In this experiment the volume per atom and density of 18 crystals of space group R3m that contain sulfur were computed with vdW-DF-cx, and SIESTA was used for all runs. The table collects the results.

```
crystal	volume per atom (Å³)	density (g/cm³)
LiCrSeS	16.96	4.16
ReMoS4	17.30	6.57
NbS2	18.79	4.63
Al2CuS4	18.81	3.10
ZnS	19.43	4.16
CuGeAsS	20.51	4.92
MgBe3Te2S2	20.54	3.75
Zn2SeS	21.06	4.77
MoTeS	21.20	6.67
MgZn4Se2S3	22.06	4.06
MgZnSeS	23.35	3.57
Ge2BiSbS5	23.36	5.02
GaInS2	24.06	4.29
ZnCdSeS	24.22	4.95
Mg5Zn3Se7S	25.27	3.71
Hg5SeS4	25.95	7.75
ZnSnSeS	27.89	4.39
HgPbS2	30.45	6.43
```

The density spans from 3.10 g/cm³ for Al2CuS4 to 7.75 g/cm³ for Hg5SeS4. Sorting by volume per atom does not put the density values into any recognisable order. The density of a crystal follows from two numbers: the mean atomic mass in u and the volume per atom in Å³. Their ratio, multiplied by 1.6605, is the density in g/cm³. A mean density of 3.77 g/cm³ is found for the 4 crystals that contain magnesium, compared with 5.13 g/cm³ for all others. Although Zn2SeS (21.06 Å³) and MoTeS (21.20 Å³) hardly differ in volume per atom, the density is 4.77 g/cm³ for the first and 6.67 g/cm³ for the second.